**Crystals that contain hydrogen: density of states near the Fermi level and degree of spin polarisation near the Fermi level**

For 9 crystals that contain hydrogen, the table gives density of states near the Fermi level and degree of spin polarisation near the Fermi level as calculated with PBEsol in FLEUR MaX-R8.1. All structures had first been relaxed, using PBE. The mean atomic mass needs no calculation beyond the formula.

| crystal | DOS within 0.2 eV of the Fermi level (states/eV per atom) | degree of spin polarisation (%) | mean atomic mass (u) |
|---|---|---|---|
| LiFeH4 (Cmmm) | 0.4 | 86.14 | 11.1 |
| K2LiFeH6 (P4/mmm) | 0.5 | 81.17 | 14.7 |
| CrH2 (fluorite) | 0.6 | 17.12 | 18.0 |
| K2FeCuH6 (P4/mmm) | 0.4 | 78.76 | 20.4 |
| K2FeAgH6 (P4/mmm) | 0.5 | 80.58 | 24.8 |
| LiTiPbH6 (F-43m) | 0.4 | 50.20 | 29.8 |
| Mn2HN (R-3m) | 0.5 | 16.32 | 31.2 |
| K2FeAuH6 (P4/mmm) | 0.5 | 80.86 | 33.7 |
| VHI (P6_3/mmc) | 1.2 | 100.00 | 59.6 |

- The degree of spin polarisation near the Fermi level is highest for VHI and lowest for Mn2HN, at 100.00 % and 16.32 %.
- Sorting by density of states near the Fermi level leaves the degree of spin polarisation near the Fermi level without any clear pattern.
- In the series K2FeCuH6 78.76 %, K2FeAgH6 80.58 %, K2FeAuH6 80.86 %, one element moves down its group and the degree of spin polarisation near the Fermi level rises at each step.